## Films that contain aluminium compared by surface energy, mean nearest-neighbour distance and minimum direct gap

We calculated the surface energy, mean nearest-neighbour distance and minimum direct gap of 19 films that contain aluminium with PBEsol, using the unnamed code, and list them in the table.

| crystal | crystal structure | film | surface energy (J/m²) | mean nearest-neighbour distance (Å) | minimum direct gap (eV) |
|---|---|---|---|---|---|
| Al2TeC(11-20) | R3m | 10.8 Å | 0.5 | 2.10 | 0.563 |
| AlGa2InSb4(11-20) | R3m | 11.0 Å | 0.5 | 2.66 | 0.592 |
| Al4GaSb5(100) | Imm2 | 8.7 Å | 0.6 | 2.65 | 0.647 |
| Sc4AlN5(100) | I4/m | 13.9 Å | 1.8 | 2.09 | 0.722 |
| Al2GaBSb2As2(010) | Cm | 10.0 Å | 0.6 | 2.31 | 0.810 |
| AlGa3P2N2(010) | Cm | 5.3 Å | 1.1 | 2.00 | 0.841 |
| Al2GaSb3(11-20) | P3m1 | 10.9 Å | 0.6 | 2.64 | 0.842 |
| AlGaAg2As2I2(100) | C2 | 9.2 Å | 0.5 | 2.50 | 0.850 |
| GaAlSb2(110) | I-42d | 13.0 Å | 0.6 | 2.64 | 0.974 |
| Al2InAs2P(100) | I-4m2 | 8.1 Å | 0.7 | 2.43 | 1.354 |
| AlIn2P3(010) | Imm2 | 18.2 Å | 0.7 | 2.42 | 1.448 |
| AlAs(110) | zinc blende | 18.1 Å | 0.8 | 2.44 | 1.454 |
| Ga3AlAs4(11-20) | R3m | 4.0 Å | 0.6 | 2.39 | 1.760 |
| AlGaIn2As4(010) | Cm | 4.2 Å | 0.5 | 2.45 | 1.782 |
| AlP(10-10) | wurtzite | 10.0 Å | 0.9 | 2.32 | 1.842 |
| NbAlO4(010) | Pbcn | 16.9 Å | 1.2 | 1.85 | 2.739 |
| Al2O3(11-20) | R3m | 4.5 Å | 1.6 | 1.77 | 3.110 |
| YAlO3(11-20) | R-3c | 7.9 Å | 1.4 | 1.93 | 4.005 |
| TaAlO4(001) | C2/m | 12.3 Å | 0.9 | 1.86 | 4.014 |

The mean nearest-neighbour distance ranges from 1.77 Å for Al2O3(11-20) up to 2.66 Å for AlGa2InSb4(11-20). On the whole, the mean nearest-neighbour distance is smaller where the surface energy is higher, although the rule is not strict. AlAs(110) and Al2TeC(11-20) provide a counterexample. The surface energy of AlAs(110) is higher (0.8 J/m² against 0.5 J/m²), but the mean nearest-neighbour distance of AlAs(110) is larger (2.44 Å against 2.10 Å). The comparison of Al4GaSb5(100) and AlGaIn2As4(010) gives one more exception, because Al4GaSb5(100) has the higher surface energy (0.6 J/m² against 0.5 J/m²) and still a mean nearest-neighbour distance that is larger, namely 2.65 Å for Al4GaSb5(100) compared with 2.45 Å for AlGaIn2As4(010).